Below you'll find electron affinity, band gap and ionisation energy of 10 films that contain boron, as calculated with LDA in SIESTA. All calculations start from structures already relaxed with PBEsol.

```json
[
  {"crystal": "B2SbAs(11-20)", "crystal structure": "R3m", "film": "7.1 Å", "electron affinity (eV)": 4.8, "band gap (eV)": 0.4, "ionisation energy (eV)": 5.21},
  {"crystal": "InB2P3(100)", "crystal structure": "Imm2", "film": "6.8 Å", "electron affinity (eV)": 4.7, "band gap (eV)": 0.7, "ionisation energy (eV)": 5.40},
  {"crystal": "AlBAsN(11-20)", "crystal structure": "R3m", "film": "4.9 Å", "electron affinity (eV)": 4.7, "band gap (eV)": 0.3, "ionisation energy (eV)": 5.02},
  {"crystal": "InBAs2(11-20)", "crystal structure": "R3m", "film": "7.6 Å", "electron affinity (eV)": 4.5, "band gap (eV)": 0.5, "ionisation energy (eV)": 4.96},
  {"crystal": "GaBP2(11-20)", "crystal structure": "P3m1", "film": "3.5 Å", "electron affinity (eV)": 4.5, "band gap (eV)": 1.2, "ionisation energy (eV)": 5.66},
  {"crystal": "AlBPN(010)", "crystal structure": "Cm", "film": "7.7 Å", "electron affinity (eV)": 4.3, "band gap (eV)": 0.3, "ionisation energy (eV)": 4.61},
  {"crystal": "InBSbN(11-20)", "crystal structure": "R3m", "film": "3.6 Å", "electron affinity (eV)": 3.6, "band gap (eV)": 1.3, "ionisation energy (eV)": 4.90},
  {"crystal": "AlB3N4(11-20)", "crystal structure": "P3m1", "film": "5.4 Å", "electron affinity (eV)": 3.4, "band gap (eV)": 2.4, "ionisation energy (eV)": 5.81},
  {"crystal": "AlBN2(010)", "crystal structure": "Cm", "film": "8.1 Å", "electron affinity (eV)": 2.9, "band gap (eV)": 2.1, "ionisation energy (eV)": 5.00},
  {"crystal": "NaBH4(001)", "crystal structure": "P4_2/nmc", "film": "8.7 Å", "electron affinity (eV)": 0.9, "band gap (eV)": 6.0, "ionisation energy (eV)": 6.83}
]
```

For the 3 entries that contain arsenic, the mean band gap comes to 0.4 eV. The remaining crystals average 2.0 eV. By and large, the band gap is smaller for crystals whose electron affinity is larger. Not every crystal follows the trend. For InB2P3(100) the electron affinity is 4.7 eV, larger than the 4.3 eV of AlBPN(010), and still its band gap (0.7 eV) is larger than that of AlBPN(010) (0.3 eV).